### How crystals that contain barium compare in electronic permittivity and birefringence

For 6 crystals that contain barium, we calculated the electronic permittivity and birefringence with LDA, using Quantum ESPRESSO, and gathered the results in the table. Before these calculations, the structures had been relaxed with PBE. Unlike the other properties, the mean atomic mass needs no calculation beyond simple arithmetic, since it comes straight from the formula.

```
crystal          structure  electronic relative permittivity  mean atomic mass (u)  birefringence, extraordinary less ordinary index
BaTiO3                P4mm                              5.90                    47                                            −0.222
BaTiO3    cubic perovskite                              6.85                    47                                             0.000
BaTiO3                 R3m                              5.58                    47                                            −0.143
BaIF                P4/nmm                              3.69                    94                                            −0.058
BaBrF               P4/nmm                              3.28                    79                                            −0.025
Ba2IBrF2              P4mm                              3.44                    87                                            −0.046
```

In this set, the mean atomic mass does not follow the birefringence in any obvious way. Split the table in two. The 3 crystals that contain oxygen average -0.122 in birefringence, the others -0.043.